## Crystals of three elements: band gaps

Calculated band gaps are tabulated for 8 crystals of three elements. Calculations were done with WC in GPAW. The geometries used here come from an earlier relaxation with PBE. The mean atomic mass is given by the chemical formula alone and was not calculated. Band gaps calculated with WC are usually smaller than measured ones.

| crystal | band gap (eV) | mean atomic mass (u) |
|---|---|---|
| MgMnGe (P4/nmm) | 0.00 | 50.6 |
| Ti2CuAg (P4mm) | 0.00 | 66.8 |
| Ta6SnPb (Pm-3) | 0.00 | 176.5 |
| Cu3CS (Amm2) | 0.00 | 46.9 |
| Pb2SeS (P4/mmm) | 0.21 | 131.4 |
| Zr3GeO8 (Cmmm) | 2.15 | 39.5 |
| GaAsO4 (P3_121) | 2.99 | 34.8 |
| Si3GeO8 (Cmmm) | 3.50 | 23.7 |

A tendency is seen: as the band gap rises, the mean atomic mass mostly falls. Against this trend, the mean atomic mass of Pb2SeS (131.4 u) is higher than that of Cu3CS (46.9 u), even though the band gap of Pb2SeS (0.21 eV) is larger than that of Cu3CS (0.00 eV). Averaged over the 3 crystals that contain oxygen, the band gap is 2.88 eV. Over the remaining crystals it is 0.04 eV.